We collect here the volume per atom, density and band gap of 18 crystals that contain hafnium. Each value was computed with WC using SIESTA 5.4.2.

```
crystal,structure,volume per atom (Å³),density (g/cm³),band gap (eV)
HfTiWN3,P3m1,10.32,12.12,0.000
HfTi2C3,P-3m1,10.80,7.95,0.000
ZrHf2GeO8,Pmm2,10.85,8.28,0.953
HfTi3O8,Cmmm,10.86,5.74,1.913
HfTaN2,P-6m2,10.95,14.68,0.000
ZrHf3O8,I-42m,10.96,9.53,4.318
HfO2,Pca2_1,10.98,10.61,4.269
Zr3HfO8,I-42m,11.09,7.24,4.020
HfNb3O8,C222,12.24,6.61,0.000
Sr4HfTiNb2O12,I4/mmm,12.93,6.13,0.000
Zr3Hf3N8,R-3m,13.25,8.25,0.598
Sc2HfO5,Cmc2_1,13.28,5.44,4.607
Sr2HfSnO6,I4/m,13.45,7.02,3.910
HfO2,I4/m,13.93,8.36,4.050
Ba2ZrHfO6,Fm-3m,14.56,7.30,3.242
HfTi3Si2Ge2,Pmm2,15.82,6.87,0.000
HfTiSiGe,Pmma,16.53,8.21,0.000
HfRe2,P6_3/mmc,17.00,17.94,0.000
```

The density is almost identical for ZrHf2GeO8 (8.28 g/cm³) and HfO2 (I4/m) (8.36 g/cm³). The band gap, by contrast, is 0.953 eV for ZrHf2GeO8 and 4.050 eV for HfO2 (I4/m). Within this table, the density and the band gap show no evident correlation. A mean band gap of 2.844 eV is found for the 11 crystals that contain oxygen. The other crystals give a mean of 0.085 eV.